A table of films with (11-20) faces with mean nearest-neighbour distance, work function and density of states near the Fermi level

We ran PBEsol in Quantum ESPRESSO 7.5 on 10 films with (11-20) faces. What came out is the mean nearest-neighbour distance, work function and density of states near the Fermi level you see in the table.

```
crystal,crystal structure,film,mean nearest-neighbour distance (Å),work function (eV),DOS within 0.2 eV of the Fermi level (states/eV per atom)
Ti4AlCoN2(11-20),P-6m2,7.3 Å,2.1288,3.30,0.8
Nb2C(11-20),CdI2 type,7.8 Å,2.1073,3.47,0.6
ZrMoN2(11-20),P-6m2,6.0 Å,2.0630,3.69,0.9
In2Bi(11-20),P6_3/mmc,8.1 Å,3.1345,3.77,0.3
HfMoCN(11-20),P3m1,5.9 Å,2.0658,3.98,0.6
Ta2CN(11-20),P3m1,9.7 Å,2.0171,4.00,0.5
NbVN2(11-20),P-6m2,5.7 Å,1.9879,4.06,0.5
WMoN(11-20),R3m,4.3 Å,1.9816,4.23,0.8
CoAg(11-20),WC type,9.3 Å,2.4498,4.32,1.2
SiSn(11-20),NiAs type,5.7 Å,2.7275,4.47,0.6
```

Which crystal has the largest work function? That's SiSn(11-20), at 4.47 eV. The smallest belongs to Ti4AlCoN2(11-20), at 3.30 eV. Compare the mean nearest-neighbour distance with the work function. There's no clear pattern in this table.